The following table gives calculated values for the defect formation energy and maximum shift of a host atom of 9 point defects in crystals that contain bismuth. All values come from SevenNet-0+D3(BJ) calculations performed in SevenNet.

```
crystal      crystal structure                                                      defect  defect formation energy (eV)  max. shift of a host atom (Å)
Bi2Te3                    R-3m                                Bi vacancy, cell of 34 atoms                           0.8                           0.15
Bi2Sb2Se3S3                R3m  Se-on-Bi antisite (next to 3 S and 3 Se), cell of 30 atoms                           1.3                           0.26
Bi3SbTe4Se2                  –    Te-on-Bi antisite (site 2 of 3), sheet, cell of 20 atoms                           1.0                           0.33
SrBi2O6                  P-31m                           Bi interstitial, cell of 28 atoms                          −1.4                           2.02
BiSb3Te6                   R3m                  Te vacancy (site 6 of 6), cell of 29 atoms                           1.2                           0.14
Bi3Te2S                  P-3m1                            S interstitial, cell of 37 atoms                           0.3                           0.81
Bi3SbTe5S                   Cm                            O interstitial, cell of 31 atoms                          −0.8                           0.51
AlBiO3                     R3c                         Al-on-Bi antisite, cell of 40 atoms                          −2.1                           0.46
NaBiS2                    R-3m                                Na vacancy, cell of 27 atoms                           2.6                           0.05
```

- A higher defect formation energy is usually accompanied by a smaller maximum shift of a host atom in this table.
- Not every pair follows the trend. The S interstitial in Bi3Te2S, whose defect formation energy is higher than that of the Al-on-Bi antisite in AlBiO3 (0.3 eV versus −2.1 eV), has a maximum shift of a host atom of 0.81 Å, which is larger than the 0.46 Å found for the Al-on-Bi antisite in AlBiO3.
- At the upper end of the range of maximum shifts of a host atom stands the Bi interstitial in SrBi2O6 with 2.02 Å, and at the lower end the Na vacancy in NaBiS2 with 0.05 Å.

All defects considered are neutral, with energies given for atoms exchanged with the pure elements.